The table covers 14 crystals of two elements. Each row gives maximum zone-centre phonon frequency without LO shift and elastic constant C12 as calculated with MEAM, using LAMMPS.

\begin{tabular}{lrrr}
\hline
crystal & structure & max. phonon at Γ, no LO shift (cm⁻¹) & C12 (GPa) \\
\hline
Co2Cu & I4/mmm & 226 & 102 \\
CoCu & R-3m & 231 & 147 \\
Co2Cu & CdI2 type & 246 & 147 \\
CrCo3 & R-3m & 249 & 163 \\
Fe7Ni2 & P-31m & 251 & 138 \\
Ni2Pd & P-3m1 & 254 & 142 \\
Fe4Ni & R-3m & 255 & 139 \\
MnFe2 & CdI2 type & 256 & 79 \\
Fe4Ni & I4/mmm & 276 & 150 \\
CrNi3 & P-6m2 & 281 & 147 \\
Fe5Ni & R-3m & 298 & 118 \\
Ni8W & I4/mmm & 299 & 117 \\
Mn3Ni5 & Im-3m & 316 & 184 \\
V3Ni2 & I4/mmm & 392 & 119 \\
\hline
\end{tabular}

The maximum zone-centre phonon frequency without LO shift is highest for V3Ni2, at 392 cm⁻¹, and lowest for Co2Cu (I4/mmm), at 226 cm⁻¹. The elastic constant C12 tells you little about the maximum zone-centre phonon frequency without LO shift here. The two show no clear link in this table. Fe5Ni and V3Ni2 have nearly the same elastic constant C12, 118 GPa and 119 GPa, but their maximum zone-centre phonon frequency without LO shift differs clearly: 298 cm⁻¹ against 392 cm⁻¹.